Calculations with PBE0@PBE in GPAW 26.7.0 gave the band gap, electron affinity and ionisation energy of the 9 films that contain oxygen listed here. The crystal structures had been relaxed with PBE before these calculations.

<table>
<tr><th>crystal</th><th>crystal structure</th><th>film</th><th>band gap (eV)</th><th>electron affinity (eV)</th><th>ionisation energy (eV)</th></tr>
<tr><td>ZnO(10-10)</td><td>wurtzite</td><td>11.4 Å</td><td>3.2</td><td>4.55</td><td>7.77</td></tr>
<tr><td>Ta2O5(010)</td><td>Pmmn</td><td>13.1 Å</td><td>3.5</td><td>3.73</td><td>7.23</td></tr>
<tr><td>CaO(110)</td><td>rock salt</td><td>10.2 Å</td><td>4.3</td><td>0.96</td><td>5.30</td></tr>
<tr><td>MgO(110)</td><td>rock salt</td><td>10.5 Å</td><td>4.3</td><td>2.04</td><td>6.39</td></tr>
<tr><td>LaYO3(11-20)</td><td>P3m1</td><td>5.7 Å</td><td>4.5</td><td>0.86</td><td>5.41</td></tr>
<tr><td>MgZnO2(100)</td><td>Pmn2_1</td><td>5.0 Å</td><td>4.7</td><td>2.86</td><td>7.53</td></tr>
<tr><td>NbBO4(110)</td><td>I4_1/amd</td><td>4.4 Å</td><td>5.2</td><td>4.26</td><td>9.43</td></tr>
<tr><td>TaAlO4(010)</td><td>Pbcn</td><td>17.1 Å</td><td>5.9</td><td>2.77</td><td>8.65</td></tr>
<tr><td>ZrGeO4(001)</td><td>I4_1/a</td><td>10.7 Å</td><td>6.3</td><td>2.88</td><td>9.21</td></tr>
</table>

NbBO4(110) had the highest ionisation energy in the table (9.43 eV), and CaO(110) had the lowest ionisation energy (5.30 eV). As a tendency, the ionisation energy was higher for crystals with a larger electron affinity. One exception was Ta2O5(010): its electron affinity was larger than that of TaAlO4(010) (3.73 eV against 2.77 eV), yet its ionisation energy was lower (7.23 eV against 8.65 eV). The comparison of ZnO(10-10) with ZrGeO4(001) gave another exception. ZnO(10-10) had the larger electron affinity, at 4.55 eV against 2.88 eV, and yet its ionisation energy was lower, at 7.77 eV against 9.21 eV. MgZnO2(100) and ZrGeO4(001) had nearly the same electron affinity (2.86 eV and 2.88 eV), but their ionisation energy differed clearly (7.53 eV against 9.21 eV).